The density and volume per atom of crystals of space group P3m1 from calculation

Below are the density and volume per atom of 9 crystals of space group P3m1. They were calculated, not measured. The method was PET-OMat-S, and the program was UPET. The mean atomic mass depends only on the formula. It is not an output of the calculations.

| crystal | mean atomic mass (u) | density (g/cm³) | volume per atom (Å³) |
|---|---|---|---|
| HfWSi | 130 | 12.0 | 18.0 |
| Ta5MoC3N3 | 90 | 13.8 | 10.8 |
| ZrTaC2 | 74 | 10.2 | 12.1 |
| Ti2TaCo8Mo | 70 | 9.5 | 12.2 |
| ZnCuSeS | 60 | 4.9 | 20.5 |
| AlInAsP3 | 52 | 3.7 | 23.3 |
| Al2BAs3 | 48 | 3.9 | 20.4 |
| Si5SnPbC5 | 44 | 5.1 | 14.2 |
| Y3Al2GaN6 | 40 | 4.5 | 14.6 |

Sorted by volume per atom, the table starts with Ta5MoC3N3 at 10.8 Å³. It ends with AlInAsP3 at 23.3 Å³. The table shows a tendency. A larger volume per atom usually comes with a lower density. HfWSi does not fit this pattern when set beside Ti2TaCo8Mo. Its volume per atom is larger, 18.0 Å³ against 12.2 Å³. Its density is higher, 12.0 g/cm³ against 9.5 g/cm³. Comparison: HfWSi against Ti2TaCo8Mo. The volume per atom is larger for HfWSi. Its mean atomic mass is also larger, 130 u against 70 u. Density equals mean atomic mass divided by volume per atom. The mass difference is the reason HfWSi is denser. Taken together, the 3 crystals that contain tantalum average 11.7 Å³ in volume per atom. The remaining crystals average 18.5 Å³.

These calculations do not show whether every crystal here can be made. Some of them exist only on paper.